For 8 films that contain selenium, the density of states near the Fermi level and net spin moment per atom were computed at the LDA level in GPAW and are listed here. The structures used here had been relaxed beforehand with PBEsol.

| crystal | crystal structure | film | DOS within 0.2 eV of the Fermi level (states/eV per atom) | net moment per atom (μB) |
|---|---|---|---|---|
| Ba2TiMnSe6(10-10) | – | 12 Å, Se at the surface | 0.315 | 0.277 |
| Ba2TiMnTeSe5(10-10) | – | 12 Å, Te at the surface | 0.376 | 0.271 |
| Mo2SeO3(100) | – | 9 Å, Se at the surface | 0.739 | 0.190 |
| FeSe(10-10) | NiAs type | 12.9 Å | 1.176 | 0.908 |
| MnZn2Se3(001) | – | 8 Å, Zn at the surface | 0.384 | 0.687 |
| Mo3Se2O4(111) | – | 8 Å, Se at the surface | 0.603 | 0.192 |
| Fe2TeSe(100) | Pmmn | 5.8 Å | 1.129 | 0.757 |
| MnSe(001) | – | 8 Å, Mn at the surface | 0.561 | 2.252 |

The net spin moment per atom was largest for MnSe(001) (2.252 μB) and smallest for Mo2SeO3(100) (0.190 μB). In this table, the density of states near the Fermi level and the net spin moment per atom showed no clear relation to each other.